Effective hole mass, minimum direct gap and effective electron mass calculated for crystals that contain chlorine

Calculated values of the effective hole mass, minimum direct gap and effective electron mass are reported for 9 crystals that contain chlorine. Quantum ESPRESSO was used throughout, with LDA as the method. Prior to these calculations, all structures were relaxed at the PBE+D3(BJ) level. No calculation is involved in the mean atomic mass, which is fixed by the formula of each compound. Calculations of this kind do not establish whether all of these crystals can be made, and some of them exist only on paper.

| crystal | structure | hole mass (mₑ) | mean atomic mass (u) | minimum direct gap (eV) | electron mass (mₑ) |
|---|---|---|---|---|---|
| Cs2CaH2Cl2 | P4/mmm | 3.162 | 54.1 | 3.57 | 1.1 |
| LaNbN2Cl2 | R3m | 2.938 | 55.1 | 1.84 | 1.5 |
| K2CaH2Cl2 | P4/mmm | 1.555 | 27.3 | 3.18 | 0.8 |
| HfNCl | R-3m | 0.999 | 76.0 | 2.46 | 1.0 |
| Zr2BrN2Cl | R3m | 0.968 | 54.3 | 2.02 | 0.9 |
| ZrNCl | R-3m | 0.895 | 46.9 | 2.07 | 0.9 |
| Cu2ICl | P4mm | 0.565 | 72.4 | 0.79 | 0.2 |
| ZrTi3N4Cl4 | Cmm2 | 0.366 | 36.1 | 0.75 | 0.4 |
| HfTi3N4Cl4 | Cmm2 | 0.345 | 43.3 | 0.74 | 0.4 |

- The largest minimum direct gap in the table is found for Cs2CaH2Cl2 (3.57 eV), and the smallest for HfTi3N4Cl4 (0.74 eV).
- A larger effective hole mass is generally accompanied by a larger minimum direct gap, although the trend is not strict.
- This tendency does not hold for LaNbN2Cl2 and HfNCl. Although LaNbN2Cl2 has the larger effective hole mass of the two (2.938 mₑ against 0.999 mₑ), its minimum direct gap, 1.84 eV, is smaller than that of HfNCl, 2.46 eV.